Below, 11 crystals that contain bromine are compared by their band gap, electronic permittivity and static permittivity. Every entry is a calculated result, obtained with PBEsol in VASP.

```
crystal        structure  band gap (eV)  electronic relative permittivity  static relative permittivity
KBr          zinc blende            4.3                               2.1                          3.51
KBr             P6_3/mmc            4.2                               2.2                          3.99
Li2BrCl             P3m1            5.0                               2.7                          4.78
Cs2BrClO6             Cm            4.0                               2.8                          6.12
Mg2BrCl3           P-6m2            2.9                               2.9                          7.77
CaBrCl           P-42_1m            4.7                               3.1                          7.66
AcBr3             P6_3/m            4.0                               4.1                          8.49
Ac2BrClO2           P4mm            4.1                               4.3                         13.71
LiCuIBr             P3m1            1.7                               4.5                          6.21
Ca6As3Br2Cl         P31m            1.7                               5.3                          9.81
Ca2AsBr             P3m1            1.8                               5.3                          9.65
```

A higher electronic permittivity usually goes together with a higher static permittivity in this table. The tendency does not hold for LiCuIBr and Mg2BrCl3. Of the two, LiCuIBr has the higher electronic permittivity, at 4.5 compared with 2.9. Its static permittivity, however, is lower: 6.21 compared with 7.77. The tendency is broken once more by Ca2AsBr in comparison with Ac2BrClO2. Of the two, Ca2AsBr shows the higher electronic permittivity, 5.3 as opposed to 4.3. Its static permittivity of 9.65 is lower than that of Ac2BrClO2, which is 13.71. The static permittivity ranges from 3.51 for KBr (zinc blende) to 13.71 for Ac2BrClO2.